Table of product of resistivity and mean free path, formation energy and Drude plasma energy for 12 crystals that contain titanium. The calculations were done in Quantum ESPRESSO with PBEsol. The column for mean atomic mass is just taken from the formula, no calculation involved.

\begin{tabular}{lrrrr}
\hline
crystal & mean atomic mass (u) & resistivity × mean free path (×10⁻¹⁶ Ω m²) & formation energy (eV/atom) & Drude plasma energy (eV) \\
\hline
TiIn (Imma) & 81 & 19.0 & -0.1507 & 2.9 \\
TiVAs (P4/nmm) & 58 & 18.9 & -0.4605 & 3.1 \\
TiAlPt2 (P4mm) & 116 & 17.1 & -0.8398 & 3.3 \\
Ti2O (CdI2 type) & 37 & 16.3 & -1.9260 & 3.6 \\
TiMoC (I-4m2) & 52 & 14.7 & -0.4518 & 3.2 \\
HfTiN2 (P-6m2) & 64 & 14.6 & -1.8513 & 4.3 \\
Ti2GaCu (P4/mmm) & 57 & 10.6 & -0.3198 & 4.2 \\
TiNb2Al (P4/mmm) & 65 & 9.5 & -0.1201 & 4.4 \\
TiVC (P4/nmm) & 37 & 9.3 & -0.5937 & 4.2 \\
TiVC (R3m) & 37 & 8.7 & -0.5888 & 4.3 \\
Ti2TaC2N (P-3m1) & 52 & 8.4 & -1.2197 & 6.3 \\
TiTaMo (I4mm) & 108 & 6.3 & -0.0785 & 5.5 \\
\hline
\end{tabular}

Ti2TaC2N comes out with the highest Drude plasma energy, 6.3 eV. The lowest Drude plasma energy belongs to TiIn, at 2.9 eV. In most cases the crystal with the larger product of resistivity and mean free path has the lower Drude plasma energy. HfTiN2 and TiVC (P4/nmm) don't fit this. The product of resistivity and mean free path of HfTiN2 is larger (14.6 ×10⁻¹⁶ Ω m² vs. 9.3 ×10⁻¹⁶ Ω m²), but its Drude plasma energy of 4.3 eV is higher than the 4.2 eV of TiVC (P4/nmm).